**Data set: electron affinity and band gap of single layers**

For 12 single layers, we report the electron affinity and band gap as obtained from calculations with HSE06@PBE, run in GPAW 26.7.0. Structural relaxation was done in a separate, earlier step with r2SCAN+D3(BJ), and the values here were computed on the resulting structures.

| crystal | electron affinity (eV) | band gap (eV) |
|---|---|---|
| ZrHf4Se10 | 4.588 | 1.401 |
| ZrSn3S8 | 5.446 | 1.806 |
| HfSn2S6 | 5.274 | 1.939 |
| In2Se3 | 3.936 | 1.975 |
| Mo2TeS3 | 3.573 | 1.998 |
| W2MoSe2S4 | 3.526 | 2.166 |
| AgSbP2Se6 | 3.678 | 2.284 |
| GeSnS4 | 4.083 | 2.411 |
| GaIn2Se3 | 3.884 | 2.453 |
| SiH | 2.590 | 2.923 |
| GaTeCl | 3.842 | 3.185 |
| Mg3ICl5 | 1.766 | 6.149 |

As a rule, though not without exceptions, the crystals whose electron affinity is larger are those whose band gap is smaller. Set against Mo2TeS3, GeSnS4 breaks the pattern: with 4.083 eV its electron affinity is larger than the 3.573 eV of Mo2TeS3, but with 2.411 eV its band gap is larger than the 1.998 eV of Mo2TeS3. The band gap ranges from 1.401 eV for ZrHf4Se10 up to 6.149 eV for Mg3ICl5.